The following table gives calculated values for the mean nearest-neighbour distance and ionisation energy of 6 films with (10-10) faces. All values come from PBEsol calculations performed in the unnamed code.

| crystal | crystal structure | film | mean nearest-neighbour distance (Å) | ionisation energy (eV) |
|---|---|---|---|---|
| ZrSiC2(10-10) | P6_3mc | 11.5 Å | 1.93 | 3.1 |
| Mg3N2(10-10) | P6_3/mmc | 6.0 Å | 2.03 | 3.4 |
| CdTe(10-10) | P3_121 | 13.1 Å | 2.75 | 4.6 |
| LaYO3(10-10) | R32 | 3.5 Å | 2.16 | 5.0 |
| In6SbAs2P3(10-10) | P31m | 6.4 Å | 2.56 | 5.2 |
| CdSe(10-10) | wurtzite | 18.6 Å | 2.60 | 5.7 |

At the upper end of the range of ionisation energies stands CdSe(10-10) with 5.7 eV, and at the lower end ZrSiC2(10-10) with 3.1 eV. As a rule, those crystals whose ionisation energy is higher also have a mean nearest-neighbour distance that is larger. Not every pair follows the trend. In6SbAs2P3(10-10), whose ionisation energy is higher than that of CdTe(10-10) (5.2 eV versus 4.6 eV), has a mean nearest-neighbour distance of 2.56 Å, which is smaller than the 2.75 Å found for CdTe(10-10).